# Crystals of space group P-4m2: minimum optical phonon frequency, elastic constant C11, elastic constant C12 and elastic constant C13

For each of 11 crystals of space group P-4m2, the table gives minimum optical phonon frequency, elastic constant C11, elastic constant C12 and elastic constant C13. These are PET-OMAD-S results obtained with UPET.

```
crystal     min. optical phonon at Γ (cm⁻¹)  C11 (GPa)  C12 (GPa)  C13 (GPa)
MgZnO2                                174.5        205         73        114
Ni2HN                                 157.3        272         85        141
Zr2ZnCuSi4                            130.6        230         87         78
Zr2Al3Ga3                             108.4        149         67         68
Al2SbAs                                77.7        107         23         43
GaAl3As4                               69.0        123         26         50
Ga2SbAs                                66.2        102         20         39
HfSiGe2                                46.1         78         38         75
ZnCd2HgS4                              26.7         96         37         56
GaIn5Bi6                               24.1         61         45         32
Hg2SeS                                 17.5         79         33         48
```

Of the crystals listed, MgZnO2 has the highest minimum optical phonon frequency and Hg2SeS the lowest. Elastic constant C11 and minimum optical phonon frequency tend to rise together: where elastic constant C11 is higher, minimum optical phonon frequency is mostly higher. Compare Ni2HN and MgZnO2: elastic constant C11 272 GPa against 205 GPa, minimum optical phonon frequency 157.3 cm⁻¹ against 174.5 cm⁻¹. Here the higher elastic constant C11 comes with a minimum optical phonon frequency that is lower.